## Table of formation energy, density and mean nearest-neighbour distance for crystals that contain hafnium

The following table gives the formation energy, density and mean nearest-neighbour distance of 9 crystals that contain hafnium. The values are results of PET-OMat-S calculations carried out in UPET 0.3.1. The column of mean atomic mass derives from the formula alone, not from the calculations.

| crystal | structure | formation energy (eV/atom) | density (g/cm³) | mean atomic mass (u) | mean nearest-neighbour distance (Å) |
|---|---|---|---|---|---|
| HfTaC2 | R-3m | −0.874 | 13.48 | 95.87 | 2.264 |
| Hf4ZnAu | C2/m | −0.318 | 13.38 | 162.72 | 2.940 |
| Hf2InC | P6_3/mmc | −0.745 | 11.30 | 120.95 | 2.493 |
| HfCuSn | P-62m | −0.211 | 10.66 | 120.25 | 2.728 |
| ZrHfW2Si4 | Pm | −0.391 | 9.86 | 93.72 | 2.551 |
| Hf2Ti2C3N | R-3m | −1.167 | 9.29 | 62.84 | 2.222 |
| HfNbAlN3 | P3m1 | −1.275 | 8.96 | 56.73 | 2.131 |
| Hf2Nb4B3C2 | C2 | −0.625 | 8.83 | 71.37 | 2.234 |
| HfSnS4 | R-3m | −0.669 | 5.27 | 70.91 | 2.640 |

The largest mean nearest-neighbour distance belongs to Hf4ZnAu (2.940 Å) and the smallest to HfNbAlN3 (2.131 Å). The formation energy and the mean nearest-neighbour distance broadly go together: crystals whose formation energy is higher mostly have a larger mean nearest-neighbour distance. Hf2Nb4B3C2 and Hf2InC do not fit the pattern. With −0.625 eV/atom, Hf2Nb4B3C2 has a higher formation energy than Hf2InC with −0.745 eV/atom, yet the mean nearest-neighbour distance of Hf2Nb4B3C2 (2.234 Å) is smaller than that of Hf2InC (2.493 Å).